# Table: elastic constant C44, elastic constant C33, elastic constant C13 and mean nearest-neighbour distance of crystals of space group P4/mmm

This table holds elastic constant C44, elastic constant C33, elastic constant C13 and mean nearest-neighbour distance of 7 crystals of space group P4/mmm, each computed with PET-OMat-S using UPET.

```
crystal    C44 (GPa)  C33 (GPa)  C13 (GPa)  mean nearest-neighbour distance (Å)
AlCo2W           102        240      171.1                               2.5529
Mn3FeCo12        217        251       91.1                               2.4324
RbYCr2O6          87        315       95.9                               2.0745
TaVC2            158        630      136.1                               2.1682
MnFe2Ni2         126        243      123.2                               2.5047
NaLiCl2           17         50       16.0                               2.7315
VFe5Co4          105        233      144.5                               2.4625
```

Of all entries, NaLiCl2 has the largest mean nearest-neighbour distance at 2.7315 Å, while RbYCr2O6 has the smallest at 2.0745 Å. In most cases a larger mean nearest-neighbour distance comes with a lower elastic constant C33. The comparison between AlCo2W and VFe5Co4 breaks the pattern. The mean nearest-neighbour distance is 2.5529 Å for AlCo2W and 2.4625 Å for VFe5Co4, but the elastic constant C33 of AlCo2W, 240 GPa, is higher than the 233 GPa found for VFe5Co4.